## Films with (001) faces: calculated band gap and ionisation energy

This memo covers 10 films with (001) faces. Their band gap and ionisation energy come from PBEsol calculations run in Quantum ESPRESSO and are given in the table that follows.

| crystal | crystal structure | film | band gap (eV) | ionisation energy (eV) |
|---|---|---|---|---|
| TiO2(001) | P4_2/mnm | 7.4 Å | 1.60 | 5.7 |
| ZrTiO4(001) | P2/c | 5.1 Å | 2.67 | 6.0 |
| LiCl(001) | rock salt | 10.2 Å | 5.92 | 7.1 |
| Si(001) | diamond | 16.3 Å, H-capped | 0.80 | 4.8 |
| TaAgS3(001) | Pnma | 18.4 Å | 0.40 | 5.7 |
| LiInCl2(001) | – | 9 Å, Li at the surface | 2.43 | 5.9 |
| TlI(001) | – | 8 Å, Tl at the surface | 2.99 | 5.9 |
| Ti2GeO6(001) | C2 | 5.9 Å | 3.40 | 7.0 |
| K4NaCl5(001) | I4/m | 6.1 Å | 4.97 | 6.3 |
| C(001) | Ia-3 | 4.5 Å, H-capped | 2.79 | 3.9 |

The table shows a positive tendency between band gap and ionisation energy. A larger band gap mostly comes with a higher ionisation energy. When C(001) and TiO2(001) are compared, the tendency is reversed: C(001) has the larger band gap, 2.79 eV against 1.60 eV, yet its ionisation energy is lower, 3.9 eV against 5.7 eV.